For 7 crystals that contain germanium, the degree of spin polarisation near the Fermi level, net spin moment per atom and Fermi velocity listed in the table are results of calculations carried out with VASP at the PBEsol level. The geometries entering these calculations stem from an earlier relaxation with PBE.

```json
[
  {"crystal": "FeGe (zinc blende)", "degree of spin polarisation (%)": 72.1, "net moment per atom (μB)": 0.946, "mean Fermi velocity (×10⁵ m/s)": 2.04},
  {"crystal": "Fe3Ge (Cu3Au type)", "degree of spin polarisation (%)": 58.8, "net moment per atom (μB)": 1.590, "mean Fermi velocity (×10⁵ m/s)": 2.49},
  {"crystal": "FeGe (P6_3/mmc)", "degree of spin polarisation (%)": 58.4, "net moment per atom (μB)": 0.977, "mean Fermi velocity (×10⁵ m/s)": 2.66},
  {"crystal": "Mn2HgGe (Pmmm)", "degree of spin polarisation (%)": 31.2, "net moment per atom (μB)": 1.497, "mean Fermi velocity (×10⁵ m/s)": 2.83},
  {"crystal": "FeGe (NiAs type)", "degree of spin polarisation (%)": 25.5, "net moment per atom (μB)": 0.816, "mean Fermi velocity (×10⁵ m/s)": 3.05},
  {"crystal": "MnNi2Ge (Heusler)", "degree of spin polarisation (%)": 23.8, "net moment per atom (μB)": 0.981, "mean Fermi velocity (×10⁵ m/s)": 4.03},
  {"crystal": "VGe2B (R3m)", "degree of spin polarisation (%)": 22.3, "net moment per atom (μB)": 0.785, "mean Fermi velocity (×10⁵ m/s)": 2.77}
]
```

On the whole, the degree of spin polarisation near the Fermi level and the Fermi velocity move in opposite directions: where the degree of spin polarisation near the Fermi level is higher, the Fermi velocity is usually lower. One departure from the trend concerns FeGe (NiAs type) and VGe2B. Although the degree of spin polarisation near the Fermi level of FeGe (NiAs type) is higher, at 25.5 % compared with 22.3 %, its Fermi velocity is higher, 3.05 ×10⁵ m/s against 2.77 ×10⁵ m/s.